# Calculated substitution energy, density of states near the Fermi level and change in volume per atom of bismuth-doped crystals that contain nitrogen

Unnamed-code calculations with r2SCAN gave the substitution energy, density of states near the Fermi level and change in volume per atom of the 9 bismuth-doped crystals that contain nitrogen in the table.

```
crystal    crystal structure                      defect  substitution energy (eV)  DOS within 0.4 eV of the Fermi level (states/eV per atom)  change in volume (%)
TaNb5N6                   Cm  Bi-doped, cell of 36 atoms                       6.8                                                      0.229                 2.568
TiTaNb2N4               P3m1  Bi-doped, cell of 32 atoms                       7.5                                                      0.306                 3.010
ZrHfTi2N4               C2/m  Bi-doped, cell of 32 atoms                       8.4                                                      0.367                 4.649
TaMoCN                  P3m1  Bi-doped, cell of 32 atoms                       7.2                                                      0.292                 2.390
Hf4TiC2N3                R3m  Bi-doped, cell of 30 atoms                       8.5                                                      0.268                 2.659
Ti2AlN              P6_3/mmc  Bi-doped, cell of 32 atoms                       5.5                                                      0.441                 4.016
Nb2CN                   R-3m  Bi-doped, cell of 28 atoms                       6.8                                                      0.298                 3.447
WN                   WC type  Bi-doped, cell of 36 atoms                       3.4                                                      0.375                 4.990
TiMo3N4                P-6m2  Bi-doped, cell of 32 atoms                       5.9                                                      0.402                 4.018
```

The density of states near the Fermi level ranges from 0.229 states/eV per atom for Bi-doped TaNb5N6 to 0.441 states/eV per atom for Bi-doped Ti2AlN. Crystals with a higher density of states near the Fermi level tend to have a larger change in volume per atom. An exception: Bi-doped Ti2AlN has a higher density of states near the Fermi level than Bi-doped ZrHfTi2N4 (0.441 states/eV per atom against 0.367 states/eV per atom), yet its change in volume per atom is smaller (4.016 % against 4.649 %). The 3 crystals that contain tantalum have a mean density of states near the Fermi level of 0.276 states/eV per atom, the others one of 0.358 states/eV per atom. The defects are neutral, and their energies are for atoms exchanged with the pure elements.